### Defect formation energy and density of states near the Fermi level in point defects in crystals that contain tellurium

This table covers 15 point defects in crystals that contain tellurium. It shows defect formation energy and density of states near the Fermi level. Each value is an r2SCAN+rVV10 result from VASP 6.6.1.

| crystal | crystal structure | defect | defect formation energy (eV) | DOS within 0.4 eV of the Fermi level (states/eV per atom) |
|---|---|---|---|---|
| TiMoTe4 | P-6m2 | Mo vacancy, cell of 23 atoms | 3.314 | 0.596 |
| FeTe | P4/nmm | Fe interstitial, cell of 33 atoms | 0.002 | 0.553 |
| ZrMoTe2Se2 | Pm | Se vacancy (site 2 of 2), cell of 23 atoms | 2.790 | 0.500 |
| ZrMoTe4 | P2_1/m | Zr vacancy, cell of 23 atoms | 4.607 | 0.473 |
| PtTe | R-3m | Te vacancy, cell of 27 atoms | 1.677 | 0.460 |
| V2Mo2Te7Se | P3m1 | Mo vacancy (site 1 of 2), cell of 35 atoms | 3.749 | 0.418 |
| ReMo3Te8 | Pmm2 | Mo-on-Te antisite (site 4 of 4), cell of 24 atoms | 4.356 | 0.415 |
| TaWTeS3 | P3m1 | Te vacancy, cell of 23 atoms | 2.128 | 0.397 |
| W2Mo2Te7Se | Pm | W vacancy (next to 1 Se, 5 Te and 2 W), cell of 23 atoms | 1.573 | 0.391 |
| ReMo3TeS7 | P3m1 | Re-on-Mo antisite (site 1 of 3), cell of 36 atoms | 1.978 | 0.357 |
| TiMo3Te6Se2 | P3m1 | Se vacancy (next to 3 Mo), cell of 35 atoms | 3.362 | 0.346 |
| TaW3Te4Se4 | P3m1 | Se vacancy (site 3 of 4), cell of 35 atoms | 3.431 | 0.339 |
| GaGe3BiTe6 | R3m | Cu interstitial, cell of 34 atoms | 0.543 | 0.295 |
| HfMoTeSe3 | P3m1 | Te-on-Hf antisite, cell of 24 atoms | 3.879 | 0.267 |
| TaMoTe2Se2 | P3m1 | H interstitial, cell of 25 atoms | -0.900 | 0.264 |

At the top of the range is the Mo vacancy in TiMoTe4, with the highest density of states near the Fermi level: 0.596 states/eV per atom. At the bottom is the H interstitial in TaMoTe2Se2, with 0.264 states/eV per atom. No clear link between defect formation energy and density of states near the Fermi level appears here. The Mo vacancy in TiMoTe4 and the Se vacancy in TiMo3Te6Se2 have nearly the same defect formation energy, 3.314 eV and 3.362 eV. Their density of states near the Fermi level differs clearly: 0.596 states/eV per atom against 0.346 states/eV per atom. Group the crystals by whether they contain tantalum. There are 3 that do, with a mean density of states near the Fermi level of 0.333 states/eV per atom. The others have a mean of 0.423 states/eV per atom.